## Values of band gaps for a set of crystals of four elements

For 20 crystals of four elements, I calculated the band gaps with LDA in GPAW, and the results are in the table below. These calculations start from structures that had already been relaxed with PBEsol. As for the mean atomic mass, that is taken from the formula rather than calculated.

| crystal | band gap (eV) | mean atomic mass (u) |
|---|---|---|
| LaLuAl2O6 (I-42m) | 3.8 | 46 |
| LaYAl2O6 (I-42m) | 3.6 | 38 |
| BaZr2PbO6 (Pmm2) | 3.3 | 62 |
| ZrHfSn2O8 (I-4) | 3.1 | 53 |
| TaNb2VO10 (Pm) | 1.6 | 41 |
| Mg3Zn2CdO6 (Cm) | 1.5 | 34 |
| AlGaSbN3 (Cc) | 1.4 | 43 |
| Cd4SiGeO8 (I-4) | 1.3 | 48 |
| MgZnCdTe3 (P6_3mc) | 0.9 | 97 |
| Ba2TaBiSe6 (Fm-3m) | 0.4 | 114 |
| Sn4TeSeS2 (Pm) | 0.3 | 93 |
| TaCoRhRu (Pmmm) | 0.0 | 111 |
| Hf4NbCrN6 (P-3m1) | 0.0 | 79 |
| ZrCo6Si2Ge4 (P-6m2) | 0.0 | 61 |
| YFeNi2Pt2 (Amm2) | 0.0 | 109 |
| Hf3ZnGa3Co2 (P-6) | 0.0 | 103 |
| RbYTeO (Pmm2) | 0.0 | 79 |
| InNiAuPd (P3m1) | 0.0 | 119 |
| NiPt3Si2Ge2 (Pm) | 0.0 | 106 |
| InTlSbN (P3m1) | 0.0 | 114 |

Taking the 3 crystals that contain aluminium, the mean band gap is 2.9 eV, against 0.7 eV for the rest. Crystals with a larger band gap mostly have a lower mean atomic mass, though not in every case. Ba2TaBiSe6 and Hf4NbCrN6 go the other way. The band gap is 0.4 eV for Ba2TaBiSe6 and 0.0 eV for Hf4NbCrN6, so larger for Ba2TaBiSe6, but the mean atomic mass of Ba2TaBiSe6 is higher, 114 u against 79 u.